## Crystals of four elements: longitudinal speed of sound, density, bulk modulus and shear modulus

For 10 crystals of four elements, the longitudinal speed of sound, density, bulk modulus and shear modulus were computed at the SevenNet-0 level in SevenNet and are listed here.

```json
[
  {"crystal": "InSbOF5 (C2/m)", "longitudinal speed of sound (km/s)": 2.8, "density (g/cm³)": 4.6, "bulk modulus (GPa)": 23.1, "shear modulus (GPa)": 9},
  {"crystal": "In2CuAg4Au (Pmm2)", "longitudinal speed of sound (km/s)": 3.2, "density (g/cm³)": 10.5, "bulk modulus (GPa)": 88.8, "shear modulus (GPa)": 12},
  {"crystal": "Cs4Sn3PbF12 (Im-3m)", "longitudinal speed of sound (km/s)": 3.6, "density (g/cm³)": 4.9, "bulk modulus (GPa)": 42.5, "shear modulus (GPa)": 16},
  {"crystal": "In6Co2CuAu3 (P2/m)", "longitudinal speed of sound (km/s)": 3.3, "density (g/cm³)": 9.7, "bulk modulus (GPa)": 83.8, "shear modulus (GPa)": 17},
  {"crystal": "ScGaIn4N6 (P3m1)", "longitudinal speed of sound (km/s)": 5.6, "density (g/cm³)": 6.0, "bulk modulus (GPa)": 124.0, "shear modulus (GPa)": 48},
  {"crystal": "Fe2CoNi2Pt3 (Pmm2)", "longitudinal speed of sound (km/s)": 4.0, "density (g/cm³)": 14.1, "bulk modulus (GPa)": 156.6, "shear modulus (GPa)": 50},
  {"crystal": "Ti2GaCuO6 (R3)", "longitudinal speed of sound (km/s)": 6.7, "density (g/cm³)": 5.1, "bulk modulus (GPa)": 163.3, "shear modulus (GPa)": 52},
  {"crystal": "SiGeSn2O8 (I-4m2)", "longitudinal speed of sound (km/s)": 7.2, "density (g/cm³)": 5.6, "bulk modulus (GPa)": 183.7, "shear modulus (GPa)": 78},
  {"crystal": "BaGe2PbO6 (P4/mmm)", "longitudinal speed of sound (km/s)": 5.8, "density (g/cm³)": 7.9, "bulk modulus (GPa)": 147.4, "shear modulus (GPa)": 87},
  {"crystal": "BaSr2Hf3O9 (P4/mmm)", "longitudinal speed of sound (km/s)": 6.2, "density (g/cm³)": 7.6, "bulk modulus (GPa)": 165.6, "shear modulus (GPa)": 96}
]
```

In this table, the density and the bulk modulus showed no clear relation to each other. Taking only the 5 crystals that contain oxygen gave a mean density of 6.2 g/cm³. The other crystals averaged 9.0 g/cm³.